# Calculated Young's modulus and mean nearest-neighbour distance for crystals that contain niobium

The table lists Young's modulus and mean nearest-neighbour distance for 7 crystals that contain niobium, calculated with SevenNet-l3i5 in SevenNet 0.13.0.

```
crystal,structure,Young's modulus (GPa),mean nearest-neighbour distance (Å)
Sc2TaNbO8,P1,147.33,1.989
Zr2HfNbO8,Amm2,103.97,2.073
TiNbPb2O6,P4/mmm,184.27,2.163
NbIr2MoSi2,Pmc2_1,174.86,2.472
Hf2Nb2Si3Ge,Pm,172.65,2.539
NbCo2Ru,P4/mmm,109.99,2.652
NbVW2,C2/m,155.06,2.688
```

The mean nearest-neighbour distance ranges from 1.989 Å for Sc2TaNbO8 to 2.688 Å for NbVW2. Here the Young's modulus says little about the mean nearest-neighbour distance.